## Calculated mean nearest-neighbour distance, Poisson's ratio and formation energy for crystals that contain silicon

This entry holds the mean nearest-neighbour distance, Poisson's ratio and formation energy of 6 crystals that contain silicon, as calculated with PBEsol in VASP 6.6.1.

<table>
<tr><th>crystal</th><th>structure</th><th>mean nearest-neighbour distance (Å)</th><th>Poisson's ratio</th><th>formation energy (eV/atom)</th></tr>
<tr><td>SiPb</td><td>NiAs type</td><td>2.9122</td><td>0.3529</td><td>0.53</td></tr>
<tr><td>TiSi</td><td>NiAs type</td><td>2.5560</td><td>0.3510</td><td>−0.41</td></tr>
<tr><td>NiPdSi2</td><td>P4mm</td><td>2.3612</td><td>0.3889</td><td>−0.53</td></tr>
<tr><td>PdPtSi2</td><td>Pmn2_1</td><td>2.4249</td><td>0.3200</td><td>−0.69</td></tr>
<tr><td>ZrRu2Si2</td><td>I4/mmm</td><td>2.4849</td><td>0.3189</td><td>−0.81</td></tr>
<tr><td>Sr3SiO</td><td>Imma</td><td>2.6470</td><td>0.3030</td><td>−1.39</td></tr>
</table>

On the whole, the formation energy rises with the Poisson's ratio: where the Poisson's ratio is higher, the formation energy is mostly higher too. NiPdSi2 and SiPb go against this tendency. NiPdSi2 has the higher Poisson's ratio (0.3889 against 0.3529), yet its formation energy is lower (−0.53 eV/atom against 0.53 eV/atom). The Poisson's ratio hardly separates SiPb (0.3529) from TiSi (0.3510), while the formation energy does: 0.53 eV/atom compared with −0.41 eV/atom.